Calculated minimum direct gap and density for a set of crystals that contain lead

For 16 crystals that contain lead, the minimum direct gap and density listed in the table are results of calculations carried out with GPAW at the PBE level.

```
crystal	structure	minimum direct gap (eV)	density (g/cm³)
FePb2H6	Fm-3m	0.84	7.8
ZrSn2Pb3O9	Cmm2	2.60	8.4
HfTiPb2S6	Pmm2	1.10	5.3
PbS	P6_3mc	1.08	7.0
ScTaPb2S6	Fm-3m	0.18	5.9
Si3Pb2C5	P3m1	0.27	6.8
Ti2SnPbO6	R-3	2.08	5.4
Si3PbC4	P3m1	1.11	5.7
SrLi2PbH6	P4/mmm	2.36	4.8
Si4GePbN8	R3m	1.05	6.0
Cs2Pb2Br3Cl3	P-4m2	1.91	4.2
Si5Ge6Pb	C2	0.42	4.6
Si4PbC5	P3m1	1.02	5.3
SrZr2PbO6	I-42m	3.39	6.7
SnPb2Se4	Ama2	1.41	6.5
SiGePbS6	P2	0.26	2.8
```

The density spans the range from 2.8 g/cm³ for SiGePbS6 to 8.4 g/cm³ for ZrSn2Pb3O9. Across the table, the minimum direct gap and the density appear largely unrelated. Averaged over the 3 crystals that contain germanium, the density is 4.5 g/cm³, while the other crystals average 6.1 g/cm³.